Calculated effective hole mass and effective electron mass of crystals of space group R3m

For 15 crystals of space group R3m, the effective hole mass and effective electron mass were calculated with mBJ in VASP 6.6.1. The values are collected in the following table. The structures were taken from an earlier relaxation with PBEsol. The column with the mean atomic mass is derived from the formula and not from any calculation.

| crystal | mean atomic mass (u) | hole mass (mₑ) | electron mass (mₑ) |
|---|---|---|---|
| ScBN2 | 20.95 | 3.158 | 1.5 |
| Ga2Cd3O6 | 52.06 | 2.133 | 0.3 |
| AlBN2 | 16.45 | 0.881 | 0.4 |
| TiSi4C5 | 22.03 | 0.786 | 0.8 |
| ZnSiN2 | 30.37 | 0.773 | 0.3 |
| GaBN2 | 27.14 | 0.665 | 0.5 |
| ZnS | 48.72 | 0.585 | 0.3 |
| Zn7Se3S4 | 58.77 | 0.584 | 0.2 |
| MgZn4SeS4 | 49.30 | 0.583 | 0.3 |
| Cd5Se2S3 | 81.62 | 0.505 | 0.2 |
| InBN2 | 38.41 | 0.501 | 0.3 |
| ZnSe | 72.18 | 0.434 | 0.2 |
| ZnTe | 96.49 | 0.332 | 0.2 |
| B2SbAs | 54.58 | 0.245 | 0.3 |
| Ge4SnTe2Se3 | 90.13 | 0.075 | 0.4 |

Crystals with a higher mean atomic mass tend to have a smaller effective hole mass. The comparison of Ga2Cd3O6 with GaBN2 departs from the trend: the mean atomic mass is 52.06 u for Ga2Cd3O6 and 27.14 u for GaBN2, but the effective hole mass is 2.133 mₑ and 0.665 mₑ, so Ga2Cd3O6 has the larger value. Another counterexample is given by Zn7Se3S4 and InBN2. With 58.77 u, the mean atomic mass of Zn7Se3S4 is higher than the 38.41 u of InBN2, whereas the effective hole mass of Zn7Se3S4, 0.584 mₑ, is larger than that of InBN2, 0.501 mₑ. Of all entries, ScBN2 shows the largest effective hole mass and Ge4SnTe2Se3 the smallest, with values of 3.158 mₑ and 0.075 mₑ.